Calculated values (HSE06@PBE, GPAW) of the electron affinity and minimum direct gap are tabulated for 14 films that contain bromine. Prior to these calculations, all structures had been relaxed with PBE.

```
crystal	crystal structure	film	electron affinity (eV)	minimum direct gap (eV)
Li3AgBrCl3(100)	I4mm	12.9 Å	2.844	4.89
KBrO3(11-20)	R3m	9.1 Å	1.844	5.79
CsKBr2(11-20)	R-3m	9.9 Å	1.454	4.88
CsCdBr3(10-10)	P6_3/mmc	20.5 Å	2.581	4.06
Si4Br(111)	–	13 Å, H-capped, Br at the surface	4.237	2.24
Cs2PtI2Br4(110)	–	8 Å, I at the surface	4.560	1.88
BiSb2I2Br(100)	P2_1	8.7 Å	3.985	1.85
AgBr(001)	rock salt	11.7 Å	4.295	3.48
K2PtBr6(111)	Fm-3m	18.3 Å	4.823	2.30
Na2BrF(110)	P4/mmm	11.2 Å	1.828	6.15
CsTlBrCl(110)	P4mm	6.9 Å	1.383	4.46
CsLiBr2(100)	P4/nmm	7.8 Å	1.538	5.19
PbSbBrO2(100)	I4mm	3.9 Å	2.915	3.55
KBr(001)	rock salt	10.1 Å	1.392	5.36
```

The minimum direct gap of Na2BrF(110), 6.15 eV, is the largest minimum direct gap in the table. At the other end stands BiSb2I2Br(100) with 1.85 eV. Crystals with a larger electron affinity mostly have a smaller minimum direct gap. KBrO3(11-20) and CsTlBrCl(110) run against this. KBrO3(11-20) has the larger electron affinity (1.844 eV against 1.383 eV), but its minimum direct gap, 5.79 eV, is larger than the 4.46 eV of CsTlBrCl(110).